Data set of crystals that contain indium with transverse speed of sound and maximum zone-centre phonon frequency without LO shift

The data set covers 11 crystals that contain indium. For each of them it gives the transverse speed of sound and maximum zone-centre phonon frequency without LO shift, calculated with PW91 using SIESTA 5.4.2.

| crystal | structure | transverse speed of sound (km/s) | max. phonon at Γ, no LO shift (cm⁻¹) |
|---|---|---|---|
| TaInO2 | P-6m2 | 2.400 | 572.3 |
| ScInN2 | R-3m | 4.059 | 564.0 |
| MgZnIn4O8 | F-43m | 3.064 | 567.5 |
| AlIn3BiAs3 | Amm2 | 2.007 | 286.3 |
| AlIn2SbAs2 | I-4m2 | 2.283 | 322.2 |
| ScInO3 | R3c | 3.519 | 611.7 |
| Li2InNi | F-43m | 2.265 | 417.7 |
| AlInBi2 | Amm2 | 1.639 | 164.2 |
| InP | zinc blende | 2.622 | 291.0 |
| InAs | zinc blende | 2.177 | 204.2 |
| InN | zinc blende | 2.679 | 426.8 |

Crystals with a higher transverse speed of sound mostly have a higher maximum zone-centre phonon frequency without LO shift as well, though the rule does not hold for every pair. Not every pair follows this. ScInN2 has a higher transverse speed of sound than TaInO2, 4.059 km/s against 2.400 km/s, yet its maximum zone-centre phonon frequency without LO shift is lower: 564.0 cm⁻¹ against 572.3 cm⁻¹. Likewise, InP has a higher transverse speed of sound than Li2InNi (2.622 km/s and 2.265 km/s, respectively), while its maximum zone-centre phonon frequency without LO shift is lower than that of Li2InNi (291.0 cm⁻¹ against 417.7 cm⁻¹). The 3 crystals that contain aluminium have a mean transverse speed of sound of 1.976 km/s. For the others, the mean is 2.848 km/s. These results say nothing about whether each crystal can be made. A number of them exist only on paper.